## Films that contain titanium, electron affinity, mean nearest-neighbour distance and ionisation energy

The data set covers 17 films that contain titanium. For each of them the table gives the electron affinity, mean nearest-neighbour distance and ionisation energy, calculated with r2SCAN in the unnamed code.

```
crystal,crystal structure,film,electron affinity (eV),mean nearest-neighbour distance (Å),ionisation energy (eV)
TiWO5(100),Pmn2_1,9.4 Å,5.333,1.78,6.844
TiGeO4(010),Cmmm,9.6 Å,6.575,1.88,7.770
ZrTiO4(110),C2/m,11.0 Å,3.645,1.88,7.332
TiO2(110),rutile,9.7 Å,5.951,1.88,7.697
Ti2GeSnO8(001),Immm,9.8 Å,5.635,1.89,7.443
TiZnO3(0001),R-3,9.2 Å,3.027,1.89,6.633
Li2TiF6(001),P4_2/mnm,18.1 Å,3.660,1.89,8.788
HfTiO4(001),P2/c,10.2 Å,3.856,1.89,7.076
TiSiC2(11-20),P3m1,8.0 Å,3.325,1.90,4.210
ZrTi3O8(100),Cmmm,9.7 Å,5.732,1.90,7.644
Ti2O3(0001),R-3c,6.9 Å,3.342,1.92,3.362
TiAlBi2O6(11-20),R-3,11.1 Å,3.201,1.92,4.752
Ti3Pb2O8(110),C2/m,16.0 Å,3.078,1.96,5.445
SrCaTi2O6(100),I-42m,10.8 Å,3.502,1.98,6.516
LiLaTiO4(100),P4/nmm,9.4 Å,2.436,2.02,5.156
TiS2(010),Pca2_1,11.8 Å,5.550,2.32,6.047
TiPdSi2(010),Pmc2_1,4.8 Å,4.482,2.43,4.745
```

Of all the crystals here, Li2TiF6(001) has the highest ionisation energy (8.788 eV) and Ti2O3(0001) the lowest ionisation energy (3.362 eV). I see a tendency for crystals with a higher ionisation energy to have a smaller mean nearest-neighbour distance, with some exceptions. This does not hold for Li2TiF6(001) and TiWO5(100): Li2TiF6(001) has the higher ionisation energy of the two, 8.788 eV against 6.844 eV, and still the larger mean nearest-neighbour distance, 1.89 Å against 1.78 Å. The ionisation energy hardly differs between TiAlBi2O6(11-20) and TiPdSi2(010), at 4.752 eV and 4.745 eV, yet the mean nearest-neighbour distance is 1.92 Å for TiAlBi2O6(11-20) and 2.43 Å for TiPdSi2(010).